**Calculated maximum atomic spin moment, bulk modulus and mean nearest-neighbour distance for crystals that contain manganese**

For 6 crystals that contain manganese we have calculated the maximum atomic spin moment, bulk modulus and mean nearest-neighbour distance with r2SCAN+rVV10, using VASP 6.6.1, and the results are collected in the following table.

| crystal | max. spin moment of an atom (μB) | bulk modulus (GPa) | mean nearest-neighbour distance (Å) |
|---|---|---|---|
| MnPt3 (Cu3Au type) | 4.0 | 238.69 | 2.759 |
| KMnBi (P4/nmm) | 4.3 | 25.94 | 3.101 |
| MnH2O2 (P-3m1) | 4.6 | 63.31 | 1.213 |
| MnRh (CsCl type) | 3.7 | 192.50 | 2.612 |
| MnAg (CsCl type) | 4.2 | 103.05 | 2.772 |
| SrMnO3 (cubic perovskite) | 2.7 | 204.24 | 2.052 |

The maximum atomic spin moment ranges from 2.7 μB for SrMnO3 up to 4.6 μB for MnH2O2. On the whole, crystals with a higher bulk modulus tend to have a smaller maximum atomic spin moment, although the trend is not without exceptions. MnPt3 is one case that doesn't fit. Its bulk modulus of 238.69 GPa is higher than the 192.50 GPa of MnRh. Its maximum atomic spin moment of 4.0 μB is larger than the 3.7 μB of MnRh.